Point defects in crystals that contain tantalum, calculated defect formation energy and outward shift of the neighbours

Calculated values (SevenNet-0, SevenNet 0.13.0) of the defect formation energy and outward shift of the neighbours are tabulated for 8 point defects in crystals that contain tantalum.

| crystal | crystal structure | defect | defect formation energy (eV) | mean outward shift of neighbours (Å) |
|---|---|---|---|---|
| LaTaSi2O8 | I-4m2 | Si vacancy (site 2 of 2), cell of 47 atoms | 8.839 | −0.16 |
| TaAlN2O | Cc | N vacancy (next to 1 Al and 2 Ta), cell of 39 atoms | 4.852 | −0.12 |
| TaV4Mo | F-43m | Ta vacancy, cell of 23 atoms | 4.215 | −0.05 |
| Ta3V | P2/m | Ta vacancy (14-fold site), −0.8% biaxial strain in the (001) plane, cell of 31 atoms | 2.098 | −0.05 |
| TaNbVN3 | P-6 | V-on-Ta antisite, cell of 36 atoms | 0.340 | −0.01 |
| Ta2Nb3N5 | P-6m2 | Nb-on-Ta antisite, cell of 40 atoms | 0.043 | 0.02 |
| Ta3Nb4VN8 | Cm | Nb vacancy (site 2 of 4), cell of 31 atoms | 2.034 | 0.06 |
| ZrHfTa2O8 | Pm | Ta vacancy (site 1 of 2), cell of 23 atoms | 2.076 | 0.21 |

The Ta vacancy in ZrHfTa2O8 has the largest outward shift of the neighbours (0.21 Å) and the Si vacancy in LaTaSi2O8 the smallest outward shift of the neighbours (−0.16 Å). As a rule, the outward shift of the neighbours falls as the defect formation energy rises in this table. Against the tendency, the outward shift of the neighbours of the Ta vacancy in ZrHfTa2O8 is larger than that of the V-on-Ta antisite in TaNbVN3 (0.21 Å against −0.01 Å), although the Ta vacancy in ZrHfTa2O8 has the higher defect formation energy (2.076 eV against 0.340 eV). The defects are neutral, and their energies are for atoms exchanged with the pure elements.